# Change in volume per atom, substitution energy and distance to the site's neighbours across a set of indium-doped crystals

Using PBE calculations run in VASP, the change in volume per atom, substitution energy and distance to the site's neighbours were determined for 14 indium-doped crystals. The results are shown below.

\begin{tabular}{lrrrrr}
\hline
crystal & crystal structure & defect & change in volume (\%) & substitution energy (eV) & mean distance to neighbours (Å) \\
\hline
ZnHgTeS & R3m & In-doped, cell of 28 atoms & 1.09 & -0.395 & 2.640 \\
GaAl3As4 & Pm & In-doped, cell of 32 atoms & 1.32 & 0.282 & 2.640 \\
Si5Sn & P2/m & In-doped, cell of 24 atoms & -0.28 & 0.455 & 2.616 \\
SnPb5Se6 & P2/m & In-doped, cell of 24 atoms & -1.24 & 0.545 & 3.032 \\
ZnHgSe2 & P3m1 & In-doped, cell of 32 atoms & 2.48 & 0.635 & 2.695 \\
Ga2CdO4 & spinel & In-doped, cell of 28 atoms & 2.40 & 0.751 & 2.193 \\
SiGe2C3 & Cm & In-doped, cell of 36 atoms & 1.60 & 1.309 & 2.230 \\
ZnPd & P4/mmm & In-doped, cell of 32 atoms & 2.01 & 1.757 & 2.822 \\
Ba2TiSnO6 & Fm-3m & In-doped, cell of 40 atoms & 1.16 & 1.832 & 2.179 \\
Ge3N4 & Fd-3m & In-doped, cell of 28 atoms & 3.56 & 1.957 & 2.093 \\
HfSnO4 & Pmn2\_1 & In-doped, cell of 24 atoms & 1.55 & 2.116 & 2.174 \\
HfSn3O8 & P2/m & In-doped, cell of 24 atoms & 1.55 & 2.153 & 2.168 \\
SiSnC2 & R3m & In-doped, cell of 28 atoms & 2.83 & 2.304 & 2.260 \\
AlN & zinc blende & In-doped, cell of 54 atoms & 1.61 & 3.623 & 2.109 \\
\hline
\end{tabular}

Sorting the crystals by distance to the site's neighbours reveals a general tendency for the substitution energy to be lower where the distance to the site's neighbours is larger. The trend does not hold for every pair. For In-doped ZnPd the distance to the site's neighbours is 2.822 Å, larger than the 2.616 Å of In-doped Si5Sn, but the substitution energy of In-doped ZnPd is 1.757 eV, which is higher than the 0.455 eV found for In-doped Si5Sn. Another such case concerns In-doped SnPb5Se6 and In-doped ZnHgTeS. Of the two, In-doped SnPb5Se6 has the larger distance to the site's neighbours, 3.032 Å as opposed to 2.640 Å. Even so, its substitution energy is higher, with 0.545 eV for In-doped SnPb5Se6 and -0.395 eV for In-doped ZnHgTeS. For In-doped Ge3N4 and In-doped AlN, the distance to the site's neighbours takes almost the same value (2.093 Å and 2.109 Å), whereas the substitution energy clearly does not (1.957 eV and 3.623 eV). The substitution energy ranges from -0.395 eV for In-doped ZnHgTeS to 3.623 eV for In-doped AlN.